## Calculated lattice parameter a and density of crystals of space group P-31m that contain oxygen

Listed below are 7 crystals of space group P-31m that contain oxygen together with their lattice parameter a and density, as calculated in the unnamed plane-wave code at the HSE06 level. Bear in mind that the mean atomic mass is a property of the formula alone and not an output of the calculations.

```
crystal     mean atomic mass (u)   a (Å)  density (g/cm³)
ZrGe2O6                       37  4.8607            5.905
CoAs2O6                       34  4.7726            5.677
Li3AlGa2O6                    24  4.9262            4.490
CaCo2O6                       28  4.7688            4.167
SrTa2O6                       61  5.3095            6.953
SrRu2O6                       43  5.2227            5.256
SrBi2O6                       67  5.5411            6.967
```

As a general trend, a crystal with a higher mean atomic mass tends to have a larger lattice parameter a too. Compare CoAs2O6 with Li3AlGa2O6. The mean atomic mass is 34 u for CoAs2O6 and 24 u for Li3AlGa2O6, so CoAs2O6 has the higher mean atomic mass, but its lattice parameter a is smaller: 4.7726 Å against 4.9262 Å. The 3 crystals that contain strontium have a mean lattice parameter a of 5.3578 Å, the others a mean of 4.8321 Å.